This table covers 11 crystals of four elements. For each crystal it gives the refractive index, band gap and volume per atom. The values come from calculations with r2SCAN+D3(BJ), run in the unnamed plane-wave code.

\begin{tabular}{lrrrr}
\hline
crystal & structure & long-wavelength refractive index & band gap (eV) & volume per atom (Å³) \\
\hline
MgZnCd2Te4 & I-4 & 2.61 & 1.8 & 32.49 \\
Sc3GaIn2N6 & R3 & 2.50 & 2.0 & 13.99 \\
ZnAg2SiS4 & Pmn2\_1 & 2.42 & 1.9 & 20.39 \\
BaCaW2S8 & I-4 & 2.41 & 1.4 & 26.00 \\
AlGa2Ag3O6 & C2/m & 2.34 & 1.4 & 11.51 \\
Sr2SiGeN4 & I-4 & 2.23 & 4.1 & 13.53 \\
Ba2LaNbO6 & C2/m & 2.12 & 3.6 & 16.04 \\
Mg2AlAgS4 & I-42m & 2.11 & 3.0 & 21.62 \\
La2MgHfO6 & R-3 & 2.10 & 4.9 & 12.94 \\
SrPtTeO6 & P312 & 2.02 & 2.7 & 14.07 \\
Ca3NbVO8 & Cm & 1.89 & 4.0 & 13.67 \\
\hline
\end{tabular}

As a rule, a higher refractive index goes with a smaller band gap in this table. Compare Sr2SiGeN4 with SrPtTeO6. The refractive index is higher for Sr2SiGeN4 (2.23 against 2.02). The band gap is larger for Sr2SiGeN4 (4.1 eV against 2.7 eV). This runs against the tendency. The mean refractive index is 2.09 for the 5 crystals that contain oxygen. It is 2.38 for all other crystals.